The bulk modulus and elastic constant C44 shown for these 11 crystals that contain lead come from PBE calculations run in GPAW.

| crystal | bulk modulus (GPa) | C44 (GPa) |
|---|---|---|
| CrPbO3 (cubic perovskite) | 177.96 | 100.37 |
| SrTi2PbO6 (Fm-3m) | 172.39 | 102.46 |
| SiPbC2 (P3m1) | 135.51 | 72.27 |
| La2TiPbO6 (R-3) | 92.91 | 32.19 |
| SiPb (zinc blende) | 41.53 | 32.87 |
| SnPbTe2 (P4/mmm) | 39.80 | 15.44 |
| CsPbF3 (cubic perovskite) | 38.96 | 9.85 |
| NaPb3 (Cu3Au type) | 33.30 | 14.96 |
| Li3Pb (Fm-3m) | 26.30 | 31.86 |
| CsPbCl3 (cubic perovskite) | 22.33 | 5.17 |
| CsPbBr3 (cubic perovskite) | 18.71 | 4.29 |

The bulk modulus and the elastic constant C44 mostly rise together across the table. One exception is CsPbF3. It has a higher bulk modulus than Li3Pb, 38.96 GPa against 26.30 GPa, but a lower elastic constant C44, 9.85 GPa against 31.86 GPa.